# Computed volume per atom and formation energy of selected crystals of space group Amm2

This table collects calculated volume per atom and formation energy for 14 crystals of space group Amm2. All values come from PBEsol calculations carried out in GPAW.

```
crystal       volume per atom (Å³)  formation energy (eV/atom)
Cd3PbTe4                     36.74                     −0.2670
In5Ag3                       21.18                      0.0170
Ag2BrF                       18.88                     −0.5529
NaLi5S6                      17.42                     −0.9137
AlGa7Pt4                     17.32                     −0.6303
Hf2Al3Au3                    17.31                     −0.4637
HfTi8                        17.01                      0.0211
Al11Cd                       16.78                      0.0371
Ga12Co3Ir                    15.85                     −0.3261
Zr3Cu2Pd2Si2                 15.76                     −0.7766
Si5SnC2                      15.74                      0.3595
ZrTaSi4                      15.48                     −0.5524
Al2Ni2CuAg                   14.92                     −0.1386
WMo5C6                       10.17                     −0.2271
```

At one end of the range stands Cd3PbTe4, with a volume per atom of 36.74 Å³. At the other stands WMo5C6, with 10.17 Å³. Across the table, the volume per atom does not follow the formation energy in any evident way.